The table lists volume per atom and formation energy for 11 crystals of four elements, calculated with PBE+D3(BJ) in VASP.

\begin{tabular}{lrr}
\hline
crystal & volume per atom (Å³) & formation energy (eV/atom) \\
\hline
InAuAsCl (Pmn2\_1) & 23.1 & -0.176 \\
WSnSe3S (P3m1) & 21.6 & -0.279 \\
ZrGe2SnS8 (Pmm2) & 21.3 & -0.565 \\
Ta2WMoSe8 (Pmm2) & 20.5 & -0.699 \\
Mo2TeSe2S (P-3m1) & 20.1 & -0.623 \\
Mo2TeSeS2 (Pm) & 19.6 & -0.715 \\
MgMnPCl (R3m) & 18.8 & -0.723 \\
ZrAg2WS4 (P3m1) & 18.2 & -0.710 \\
ReW2MoS8 (P-6m2) & 17.3 & -0.814 \\
TaNb3Br4N4 (P3m1) & 17.2 & -0.560 \\
RbBH8O7 (P-1) & 9.9 & -1.277 \\
\hline
\end{tabular}

In most cases a crystal with a higher formation energy also has a larger volume per atom. TaNb3Br4N4 is an exception: its formation energy is higher than that of Mo2TeSeS2 (-0.560 eV/atom against -0.715 eV/atom), yet its volume per atom is smaller (17.2 Å³ against 19.6 Å³). The volume per atom ranges from 9.9 Å³ for RbBH8O7 to 23.1 Å³ for InAuAsCl.